All entries in the table come from r2SCAN calculations in VASP and give the density of states near the Fermi level and defect formation energy of 15 point defects in crystals that contain carbon.

```
crystal    crystal structure                                               defect  DOS within 0.4 eV of the Fermi level (states/eV per atom)  defect formation energy (eV)
NbW2Mo2C5               P3m1            W vacancy (site 2 of 2), cell of 39 atoms                                                      0.296                          5.85
TaNb2C3                 P2/m                         Ta vacancy, cell of 23 atoms                                                      0.298                          4.56
SnGeSiC                   Pm                    Si interstitial, cell of 25 atoms                                                      0.203                          4.43
TaNbVC3                 P3m1                          V vacancy, cell of 23 atoms                                                      0.314                          4.42
Si5C3                     Cm           Si vacancy (next to 4 C), cell of 31 atoms                                                      0.089                          4.39
TaNb2SiC4               P3m1                         Ta vacancy, cell of 31 atoms                                                      0.371                          3.98
Ta3NbC4                 Cmmm           Ta vacancy (site 1 of 2), cell of 31 atoms                                                      0.291                          3.85
Hf5C3N2                 R-3m           Hf vacancy (next to 6 N), cell of 29 atoms                                                      0.087                          2.52
NbSiC2                   R3m  C vacancy (next to 1 Nb and 3 Si), cell of 27 atoms                                                      0.372                          1.73
Nb3CN2                  Amm2                          C vacancy, cell of 29 atoms                                                      0.330                          1.69
Hf4TaC5                 I4/m  C vacancy (next to 5 Hf and 1 Ta), cell of 29 atoms                                                      0.170                          1.61
Hf2TaNbC4               C2/m            C vacancy (site 4 of 4), cell of 31 atoms                                                      0.276                          1.49
ZrNbC2                  R-3m                  Nb-on-Zr antisite, cell of 28 atoms                                                      0.307                          0.91
Zr3C2                   R-3c                     C interstitial, cell of 31 atoms                                                      0.476                         -1.85
Si4GeC                  P3m1                     O interstitial, cell of 25 atoms                                                      0.072                         -3.09
```

The values of density of states near the Fermi level scatter without a clear dependence on defect formation energy. For the V vacancy in TaNbVC3 and the Si vacancy in Si5C3, the defect formation energy is almost the same, 4.42 eV and 4.39 eV, whereas the density of states near the Fermi level is clearly different, 0.314 states/eV per atom and 0.089 states/eV per atom. All defects are treated as neutral. Their energies are given for exchange of atoms with the pure elements.